**Minimum direct gap and electron affinity of films that contain silicon from calculation**

The table below gives the minimum direct gap and electron affinity for 11 films that contain silicon. All values were obtained from HSEsol calculations carried out in VASP 6.6.1. Structural relaxation had been carried out separately with PBEsol before the properties were computed.

\begin{tabular}{lrrrr}
\hline
crystal & crystal structure & film & minimum direct gap (eV) & electron affinity (eV) \\
\hline
SiO2(110) & I-42d & 7.1 Å & 5.365 & 4.06 \\
Si5Ge(100) & Imm2 & 3.9 Å, H-capped & 2.842 & 2.72 \\
SiGe(110) & zinc blende & 9.8 Å, H-capped & 1.651 & 3.30 \\
SiGeSn(100) & C2/m & 12.4 Å, H-capped & 1.303 & 3.75 \\
Si2Sn(100) & I4\_1/amd & 6.1 Å, H-capped & 1.522 & 3.39 \\
MgSiAs2(110) & I-42d & 10.5 Å & 1.544 & 4.15 \\
Si5Sn(11-20) & P3m1 & 7.9 Å, H-capped & 1.745 & 3.38 \\
Si2N2O(010) & Cmc2\_1 & 11.0 Å & 4.692 & 3.01 \\
SiGeSn2(11-20) & R3m & 8.6 Å, H-capped & 1.648 & 3.41 \\
Si2Ge3Sn(010) & Imm2 & 12.1 Å, H-capped & 1.145 & 3.45 \\
SiGeN2O(010) & Cm & 4.5 Å & 2.091 & 5.13 \\
\hline
\end{tabular}

The largest electron affinity in the table belongs to SiGeN2O(010) (5.13 eV) and the smallest electron affinity to Si5Ge(100) (2.72 eV). The electron affinity does not follow the minimum direct gap in any clear way across the table. The mean electron affinity is 4.07 eV among the 3 crystals that contain oxygen and 3.44 eV among the remaining ones.